A table of density of states near the Fermi level and net spin moment per atom for films with (100) faces

Each row is one of 12 films with (100) faces, and the columns give its density of states near the Fermi level and net spin moment per atom as calculated with HSE06 using the unnamed code. Before these calculations, the structures had been relaxed with a different method, PBEsol.

```
crystal,crystal structure,film,DOS within 0.2 eV of the Fermi level (states/eV per atom),net moment per atom (μB)
Ta5V3Pd(100),–,"10 Å, V at the surface",0.72,0.77
Ti2Co(100),I4/mmm,11.8 Å,0.41,0.32
Hf3TiTa2Si4(100),–,"14 Å, Ti at the surface",0.38,0.16
Ti2GaIn4(100),–,"10 Å, Ga at the surface",0.37,0.31
Al4Co3Ni2Ru3(100),P2/m,18.2 Å,0.34,0.50
NbNiGe2(100),P4/nmm,11.0 Å,0.28,0.24
LiZn2Ru(100),–,"7 Å, Li at the surface",0.27,0.22
Zn2AgRu(100),–,"7 Å, Ag at the surface",0.27,0.28
Fe2B(100),I4/mcm,7.5 Å,0.27,1.69
AlCo3Cu5(100),–,"8 Å, Co at the surface",0.26,0.65
Zn2CdRu(100),–,"7 Å, Cd at the surface",0.21,0.20
Sr2CoCu2S2O2(100),I4/mmm,3.8 Å,0.19,0.31
```

Among these crystals, Sr2CoCu2S2O2(100) has the lowest density of states near the Fermi level (0.19 states/eV per atom) and Ta5V3Pd(100) the highest (0.72 states/eV per atom). In this table, density of states near the Fermi level and net spin moment per atom show no clear relation.